This table covers 19 sheets that contain bromine. Its columns show the band gap and ionisation energy. Each value is the result of a calculation with HSE06@PBE, done in GPAW 26.7.0. The atom positions and cell shapes come from an earlier relaxation with PBE+D3(BJ).

| crystal | form | band gap (eV) | ionisation energy (eV) |
|---|---|---|---|
| ZnGeBr6 | single layer | 2.48 | 7.753 |
| Nb3Br8 | 2 layers | 0.30 | 4.314 |
| ZnSnBr6 | single layer | 3.10 | 7.952 |
| ZrBrN | 2 layers | 3.13 | 7.045 |
| BiBr3 | 2 layers | 3.63 | 7.641 |
| Mg2Br3Cl | 2 layers | 5.96 | 8.117 |
| Mg2SnBr6 | 2 layers | 3.59 | 6.780 |
| ZnCdBr4 | 2 layers | 4.21 | 7.829 |
| AuBr | 5 layers | 2.39 | 5.776 |
| GaAgBr4 | single layer | 2.62 | 7.029 |
| MgBr2 | single layer | 6.03 | 8.124 |
| AlBr3 | 2 layers | 5.02 | 7.776 |
| NbIBrO | single layer | 1.64 | 5.827 |
| Cd3HgBr3Cl5 | single layer | 3.88 | 8.189 |
| SbBr3 | 2 layers | 3.08 | 7.068 |
| MgZnBr4 | 3 layers | 4.62 | 7.942 |
| LiBiBr4 | 2 layers | 3.27 | 7.490 |
| CaCdBr4 | 3 layers | 4.28 | 8.135 |
| HfBrN | 2 layers | 3.35 | 6.807 |

- As a rule, the ionisation energy goes up with the band gap. It is a tendency, not a law.
- The tendency does not hold for Mg2SnBr6 and ZnGeBr6. With 3.59 eV against 2.48 eV, Mg2SnBr6 has the larger band gap, but with 6.780 eV against 7.753 eV, its ionisation energy is lower.
- The ionisation energy ranges from 4.314 eV for Nb3Br8 up to 8.189 eV for Cd3HgBr3Cl5.